All values in the table come from PBE+D3 calculations in SIESTA, and they cover the minimum direct gap and ionisation energy of 6 sheets that contain bismuth.

| crystal | form | minimum direct gap (eV) | ionisation energy (eV) |
|---|---|---|---|
| CdBiClO2 | single layer | 3.15 | 6.62 |
| Bi2S3 | parallel, S over a deeper S | 0.71 | 6.19 |
| Bi2Sb2Te3Se3 | single layer | 1.06 | 5.36 |
| Bi2Te2Se | turned 180°, Te over Te | 0.91 | 5.27 |
| LaBiS2O | 2 layers | 0.67 | 5.27 |
| BiSbTe3 | single layer | 1.08 | 5.21 |

In terms of ionisation energy, the range runs from 5.21 eV for BiSbTe3 up to 6.62 eV for CdBiClO2. Between the minimum direct gap and the ionisation energy there is no clear connection in these results. On average, the ionisation energy is 5.28 eV for the 3 crystals that contain tellurium and 6.03 eV for the others.